Using PBE+U in VASP 6.6.1, we computed the net spin moment per atom, volume per atom and formation energy of 12 crystals that contain potassium. The table summarizes these results. Unlike the other columns, the mean atomic mass comes from the formula.

| crystal | structure | net moment per atom (μB) | mean atomic mass (u) | volume per atom (Å³) | formation energy (eV/atom) |
|---|---|---|---|---|---|
| KV2FeO7 | P2/c | 0.000 | 28.1 | 12.89 | -2.212 |
| K2Co2B2O7 | P-31c | 0.000 | 25.4 | 15.04 | -2.060 |
| K5Mn3O6 | I-42d | 1.000 | 32.6 | 19.33 | -1.662 |
| KTiMnF7 | Cmcm | 0.500 | 27.5 | 14.23 | -3.406 |
| KMn4O8 | C2/m | 1.000 | 29.8 | 15.29 | -1.945 |
| KVPbO4 | Pnma | 0.000 | 51.6 | 17.30 | -2.197 |
| K3LuMn2O7 | P6_3/mmc | 0.462 | 39.5 | 17.66 | -2.211 |
| K2NaGdCl6 | Fm-3m | 0.700 | 47.1 | 31.39 | -2.445 |
| RbKMnO2 | C2/c | 0.000 | 42.3 | 20.74 | -1.605 |
| K3Ti7MnO17 | Cm | 0.143 | 27.8 | 13.22 | -3.180 |
| KCrTl2O3 | Pnma | 0.425 | 78.3 | 20.15 | -1.319 |
| K3Fe2F9 | P-62c | 0.714 | 28.6 | 16.00 | -2.881 |

With volumes per atom of 15.04 Å³ and 15.29 Å³, K2Co2B2O7 and KMn4O8 are almost equal in volume per atom. Their net spin moments per atom, 0.000 μB and 1.000 μB, are well apart. The table gives no clear link between the volume per atom and the net spin moment per atom.